The following bulk modulus, density, volume per atom and elastic constant C33 of 14 crystals of three elements were calculated with UPET 0.3.1 at the PET-MAD-S 1.6 level.

```
crystal,structure,bulk modulus (GPa),density (g/cm³),volume per atom (Å³),C33 (GPa)
HfNbC2,P4/mmm,252,10.4,11.8,580.83
AlW3C2,P6_3/mmc,244,13.5,12.4,446.89
CuIr2W,P4/mmm,242,18.7,14.0,338.46
ZrHf4N5,I4/mmm,225,12.4,11.7,509.96
TiRu2W,P4/mmm,214,12.3,14.6,335.61
Hf4CN2,I-4m2,192,13.2,13.5,411.75
MoGeC2,R3m,182,6.4,12.5,360.02
HgGeN2,P3m1,129,9.1,13.8,338.62
SrCa2F6,I4/mmm,81,3.6,14.4,155.35
Sc4Te2Se,R-3m,69,5.0,24.5,103.15
Zn2In3Ag3,P-6m2,61,8.7,19.2,119.30
ZnSnAs2,P3m1,55,5.4,25.5,113.01
Zn6Bi3As,R-3m,49,7.2,25.3,74.61
Si3Sn4Pb9,P3m1,38,7.1,35.6,67.90
```

The volume per atom tends to run against the elastic constant C33: a higher elastic constant C33 usually comes with a smaller volume per atom. Compare HfNbC2 with ZrHf4N5: the elastic constant C33 is 580.83 GPa against 509.96 GPa, while the volume per atom is 11.8 Å³ against 11.7 Å³, so the volume per atom of HfNbC2 is larger despite its higher elastic constant C33. Among these crystals, the highest elastic constant C33 belongs to HfNbC2 and the lowest elastic constant C33 to Si3Sn4Pb9.